For 19 crystals that contain sodium, the mean nearest-neighbour distance and band gap were calculated with revTPSS using VASP. The values are given below. Unlike the other columns, the mean atomic mass is taken from the formula rather than from the calculations. Calculations of this type do not establish that the crystals can be made, and a number of them exist only on paper.

| crystal | mean nearest-neighbour distance (Å) | band gap (eV) | mean atomic mass (u) |
|---|---|---|---|
| NaBi3 (Cu3Au type) | 3.4633 | 0.0 | 162 |
| NaSnBi2 (P4/mmm) | 3.4001 | 0.0 | 140 |
| NaSn3 (Cu3Au type) | 3.3121 | 0.0 | 95 |
| NaSnSb (P4/nmm) | 3.0746 | 0.0 | 88 |
| NaSbSe2 (Pmmn) | 2.8381 | 0.2 | 76 |
| NaBiS2 (R-3m) | 2.8592 | 1.6 | 74 |
| NaMgSb (P4/nmm) | 2.9953 | 1.1 | 56 |
| Na6CdSn2 (C2/m) | 3.0549 | 0.0 | 54 |
| Na3TaS4 (I-43m) | 2.5273 | 2.3 | 47 |
| KNaNbBiO6 (F-43m) | 2.1917 | 0.6 | 46 |
| KNaTaNbO6 (F-43m) | 2.1599 | 1.9 | 43 |
| Na2TaNbO6 (Fm-3m) | 2.1470 | 2.0 | 42 |
| NaTiS2 (R-3m) | 2.5593 | 0.0 | 34 |
| Cs2NaAlH6 (Fm-3m) | 2.1036 | 2.9 | 32 |
| Na3PS4 (P-42_1c) | 2.3580 | 2.5 | 29 |
| Na3P (ReO3 type) | 2.7570 | 0.5 | 25 |
| NaLiS2 (P6_3/mmc) | 2.4419 | 1.1 | 24 |
| NaLiSO (P3m1) | 2.0270 | 0.4 | 19 |
| NaH (rock salt) | 2.3931 | 4.4 | 12 |

The 4 crystals that contain tin have a mean band gap of 0.0 eV. For the remaining crystals it is 1.4 eV. Band gap and mean nearest-neighbour distance run roughly against each other: the crystals with a larger band gap mostly have a smaller mean nearest-neighbour distance. Exceptions exist, such as Na3TaS4 compared with NaLiSO. The band gap of Na3TaS4 (2.3 eV) is larger than that of NaLiSO (0.4 eV), but its mean nearest-neighbour distance (2.5273 Å) is larger than 2.0270 Å.